For 19 crystals of space group P4_2nm that contain fluorine, the maximum atomic spin moment and lattice parameter a given here come from PBE+U calculations run in VASP. The mean atomic mass is not a calculated result but follows from the formula.

| crystal | mean atomic mass (u) | max. spin moment of an atom (μB) | a (Å) |
|---|---|---|---|
| InFeF6 | 35.6 | 4.4 | 5.08 |
| MnAgRhF6 | 42.2 | 4.7 | 5.09 |
| LiCoRhF6 | 31.4 | 2.8 | 4.72 |
| CrCuAgF6 | 37.5 | 2.9 | 4.95 |
| NaCoRhF6 | 33.2 | 2.8 | 4.88 |
| VInCoF6 | 37.6 | 2.8 | 5.03 |
| NaFeRhF6 | 32.9 | 3.8 | 4.91 |
| LiMnCuF6 | 26.6 | 3.9 | 4.63 |
| ZnCrAgF6 | 37.7 | 2.9 | 5.03 |
| AlFeAgF6 | 33.9 | 3.8 | 4.97 |
| NaCrCoF6 | 27.5 | 2.9 | 4.87 |
| NaCrPdF6 | 32.8 | 2.9 | 4.97 |
| NaCoPtF6 | 43.4 | 2.8 | 4.89 |
| MnCuAgF6 | 37.8 | 4.4 | 4.93 |
| LiFeCuF6 | 26.7 | 4.4 | 4.66 |
| LiZnCoF6 | 27.2 | 3.3 | 4.67 |
| CoAgSbF6 | 44.7 | 2.8 | 5.33 |
| LiCrCuF6 | 26.3 | 2.9 | 4.66 |
| NaMnRhF6 | 32.8 | 4.7 | 4.96 |

Among these crystals, the largest lattice parameter a belongs to CoAgSbF6 and the smallest lattice parameter a to LiMnCuF6. A larger lattice parameter a generally goes with a higher mean atomic mass across these crystals. Compare InFeF6 with NaCoPtF6: the lattice parameter a is 5.08 Å against 4.89 Å, while the mean atomic mass is 35.6 u against 43.4 u, so the mean atomic mass of InFeF6 is lower despite its larger lattice parameter a. AlFeAgF6 is also an exception: its lattice parameter a of 4.97 Å is larger than the 4.93 Å of MnCuAgF6, yet its mean atomic mass of 33.9 u is lower than that of MnCuAgF6 (37.8 u). With lattice parameters a of 4.87 Å and 4.89 Å, NaCrCoF6 and NaCoPtF6 are almost alike in lattice parameter a, yet their mean atomic masses differ clearly: 27.5 u against 43.4 u.